# Calculated elastic constant C44 and electron mean free path at 300 K across crystals of four elements

Here we compare 11 crystals of four elements by their elastic constant C44 and electron mean free path at 300 K. Every value comes from a PBEsol calculation in the unnamed code.

| crystal | C44 (GPa) | electron mean free path at 300 K (nm) |
|---|---|---|
| Nb2V2CN3 (P3m1) | 235.25 | 3 |
| GaAgPtRu (F-43m) | 76.52 | 5 |
| WMoSi2Ge2 (P4/mmm) | 182.45 | 28 |
| TaNbSi2C4 (P3m1) | 43.19 | 2 |
| NbMoSiC (P-6m2) | 194.69 | 4 |
| HfMo2SiC4 (P3m1) | 46.39 | 3 |
| KSrNb2O6 (P4/mmm) | 83.92 | 18 |
| AgAuPd2Sn2 (P-3m1) | 15.94 | 6 |
| Sr2NiCuP2 (P-6m2) | 42.71 | 11 |
| ZrHfCO (P3m1) | 98.18 | 6 |
| SrMg2InGe (I4mm) | 37.77 | 14 |

The electron mean free paths at 300 K scatter without a clear trend when we order the crystals by elastic constant C44. No crystal here has an electron mean free path at 300 K above that of WMoSi2Ge2, 28 nm, and none falls below that of TaNbSi2C4, 2 nm. Split the table in two: 5 crystals contain carbon and average an electron mean free path at 300 K of 4 nm, and the remaining ones average 14 nm.